Gap between filled and empty levels and maximum atomic spin moment of point defects in crystals that contain tellurium

Here we compare 10 point defects in crystals that contain tellurium by their gap between filled and empty levels and maximum atomic spin moment. All values come from calculations with PBEsol in GPAW.

| crystal | crystal structure | defect | gap between filled and empty levels (eV) | max. spin moment of an atom (μB) |
|---|---|---|---|---|
| MgZn2Te3 | P3m1 | Zn vacancy (site 4 of 4), cell of 35 atoms | 0.000 | 0.00 |
| SnPbTeS | R3m | Pb-on-Te antisite, cell of 28 atoms | 0.000 | 0.00 |
| AlGaTe2 | – | 20% Pb, sheet | 0.071 | 0.08 |
| GaTe | – | Ga-on-Te antisite, sheet, cell of 36 atoms | 0.000 | 0.11 |
| MoTeS | – | 14.3% P, sheet | 0.101 | 0.13 |
| Hg3Te2Br2 | I2_13 | Sb-doped, cell of 28 atoms | 0.114 | 0.18 |
| Mg4Te3Se | P-4m2 | P-doped, cell of 32 atoms | 0.218 | 0.23 |
| MoTe2 | – | Mo-on-Te antisite, sheet, cell of 36 atoms | 0.190 | 1.07 |
| Ni3TeO6 | R3 | Nb-doped, cell of 40 atoms | 0.000 | 1.48 |
| CdTe | P3_121 | 16.7% Mn | 0.000 | 4.11 |

We find no clear pattern between the gap between filled and empty levels and the maximum atomic spin moment in these crystals.